This covers 12 point defects in crystals that contain gallium. The maximum shift of a host atom and maximum gap near the Fermi level in the table were all obtained from PBE calculations in the unnamed plane-wave code.

| crystal | crystal structure | defect | max. shift of a host atom (Å) | max. gap near the Fermi level (eV) |
|---|---|---|---|---|
| GaBO3 | R-3c | B-on-Ga antisite, cell of 40 atoms | 0.224 | 3.401 |
| ScAl3Ga2N6 | C2/m | Ga vacancy, cell of 35 atoms | 0.120 | 2.960 |
| GaInO3 | C2/m | O vacancy (site 1 of 3), cell of 29 atoms | 0.226 | 1.538 |
| AlGaInN3 | Cm | N vacancy (next to 1 Ga and 3 In), cell of 35 atoms | 0.208 | 1.388 |
| Al2GaP3 | Cm | Al vacancy (site 4 of 4), cell of 23 atoms | 0.860 | 1.347 |
| Ga3InCd2O8 | R-3m | Ga-on-Cd antisite, cell of 28 atoms | 0.276 | 0.999 |
| Ga3AsP2 | P3m1 | As-on-P antisite (site 1 of 2), cell of 24 atoms | 0.078 | 0.933 |
| Ga4In2SeS5 | – | S vacancy (site 1 of 5), sheet, cell of 35 atoms | 0.433 | 0.725 |
| GaCuSeS | Cc | Se vacancy, +0.75% biaxial strain in the (001) plane, cell of 31 atoms | 0.617 | 0.572 |
| GaB5As6 | Cm | B vacancy (site 3 of 5), cell of 35 atoms | 0.385 | 0.342 |
| Ga3InS6 | R3 | In-on-Ga antisite (site 3 of 3), cell of 30 atoms | 0.130 | 0.327 |
| GaInAsP | C222 | In-on-Ga antisite, −2.4% biaxial strain in the (110) plane, cell of 32 atoms | 0.140 | 0.296 |

The maximum shift of a host atom ranges from 0.078 Å for the As-on-P antisite in Ga3AsP2 up to 0.860 Å for the Al vacancy in Al2GaP3. As far as this table goes, the maximum shift of a host atom doesn't follow the maximum gap near the Fermi level in any consistent way.